## Calculated densities of states near the Fermi level for crystals that contain calcium

Here are 7 crystals that contain calcium with their densities of states near the Fermi level, calculated with r2SCAN+D3(BJ) using VASP. All structures had been relaxed beforehand with PBEsol. As for the mean atomic mass, that is taken from the formula rather than calculated.

| crystal | mean atomic mass (u) | DOS within 0.2 eV of the Fermi level (states/eV per atom) |
|---|---|---|
| Ca2CuO3 (Immm) | 31.9 | 0.11 |
| CaSi (Cmcm) | 34.1 | 0.38 |
| CaCdSn (P-62m) | 90.4 | 0.09 |
| Ca2Si3Pb3 (P-4m2) | 98.3 | 0.34 |
| CaZn2AsP (P2/m) | 55.3 | 0.23 |
| CaZn2BiP (Pmmm) | 82.2 | 0.17 |
| Ca2Sn3Pb3 (P-4m2) | 132.2 | 0.34 |

Looking at density of states near the Fermi level, CaSi comes out highest at 0.38 states/eV per atom and CaCdSn lowest at 0.09 states/eV per atom. I can't see any clear relation between the density of states near the Fermi level and the mean atomic mass in this table.